# Computed values for crystals that contain cadmium: formation energy, density and mean nearest-neighbour distance

The following table gathers 18 crystals that contain cadmium. For each of them, the formation energy, density and mean nearest-neighbour distance were obtained by calculation with MACE-MPA-0 in MACE.

\begin{tabular}{lrrrr}
\hline
crystal & structure & formation energy (eV/atom) & density (g/cm³) & mean nearest-neighbour distance (Å) \\
\hline
TiCdB2O6 & R-3 & -2.514 & 4.41 & 1.54 \\
CdTiO3 & Pnma & -2.380 & 6.09 & 2.04 \\
Li4Cd2SiGeO8 & Pm & -2.114 & 4.17 & 1.85 \\
MgZn6CdO8 & Imm2 & -1.629 & 5.04 & 1.99 \\
Cd2GeSn2O8 & C2/m & -1.524 & 5.94 & 2.02 \\
CdCuSn2O6 & R3 & -1.388 & 6.70 & 2.10 \\
ZnCd3O4 & P-6m2 & -1.182 & 6.39 & 2.21 \\
CdPdO2 & P4/mmm & -0.649 & 8.24 & 2.16 \\
CdPbSeS & P3m1 & -0.506 & 5.47 & 2.72 \\
Cd2SeS & P-6m2 & -0.452 & 6.24 & 2.80 \\
CdHg2Se2S & Imm2 & -0.340 & 6.62 & 2.64 \\
MnCdTe2 & I-42d & -0.324 & 5.03 & 2.80 \\
PrCd3 & Fm-3m & -0.321 & 8.07 & 3.17 \\
MnCdTe2 & Pmn2\_1 & -0.318 & 5.01 & 2.80 \\
Mg3Cd & P6\_3/mmc & -0.072 & 3.51 & 3.12 \\
Cd6B2C3O3 & Pmm2 & 0.010 & 6.19 & 1.92 \\
VCd2Rh & Heusler & 0.123 & 8.98 & 2.83 \\
Mn2CdFe4Pb & R-3m & 0.432 & 9.38 & 2.65 \\
\hline
\end{tabular}

As a broad tendency, the crystals with the higher formation energy are also those with the larger mean nearest-neighbour distance, but the tendency admits exceptions. The tendency does not hold for Cd6B2C3O3 and CdPbSeS. Here the crystal with the higher formation energy, Cd6B2C3O3 (0.010 eV/atom against -0.506 eV/atom), has the smaller mean nearest-neighbour distance: 1.92 Å against 2.72 Å. The largest mean nearest-neighbour distance in the table belongs to PrCd3 (3.17 Å), the smallest to TiCdB2O6 (1.54 Å).